**Results for point defects in crystals that contain oxygen: gap between filled and empty levels, change in volume per atom and substitution energy**

The table lists the gap between filled and empty levels, change in volume per atom and substitution energy of 14 point defects in crystals that contain oxygen, which we calculate with PBEsol in the unnamed code.

| crystal | crystal structure | defect | gap between filled and empty levels (eV) | change in volume (%) | substitution energy (eV) |
|---|---|---|---|---|---|
| BiFeO3 | R3c | As-doped, cell of 30 atoms | 0.114 | 5.1 | 4.28 |
| BaCaTi2O6 | Amm2 | Pb-doped, cell of 40 atoms | 2.216 | -0.4 | 4.21 |
| YTaO4 | P2/c | Mo-doped, cell of 24 atoms | 0.218 | -0.4 | 3.77 |
| Ta2O5 | Cmmm | W-doped, cell of 28 atoms | 0.000 | -0.6 | 3.09 |
| BaTiO3 | P4mm | W-doped, cell of 40 atoms | 0.000 | -0.3 | 3.08 |
| InCu7O4 | C2/m | N-doped, cell of 24 atoms | 0.000 | -2.0 | 2.53 |
| YCuO2 | R-3m | Hf-doped, cell of 28 atoms | 0.000 | -1.9 | 1.81 |
| BaSr2Ti3O9 | P-3m1 | Sc-doped, cell of 30 atoms | 0.000 | 2.6 | 1.56 |
| Sc3Zn2InO8 | Cm | Zr-doped, cell of 28 atoms | 0.000 | 1.3 | 1.45 |
| BiVO4 | I4_1/a | As-doped, cell of 24 atoms | 2.037 | 0.1 | 1.35 |
| Sc2O3 | C2/m | Y-doped, cell of 45 atoms | 3.564 | 1.4 | 0.09 |
| MgZnO2 | R-3m | Al-doped, cell of 32 atoms | 0.000 | 0.8 | -1.60 |
| Mg2ZnO3 | P2/m | Al-doped, cell of 48 atoms | 0.000 | 0.7 | -1.61 |
| Ca2SnO4 | Pbam | V-doped, cell of 28 atoms | 0.721 | -2.4 | -1.62 |

The substitution energy does not follow the gap between filled and empty levels in any clear way across these crystals. The protocol considers neutral defects only and references their energies to the pure elements for the exchanged atoms.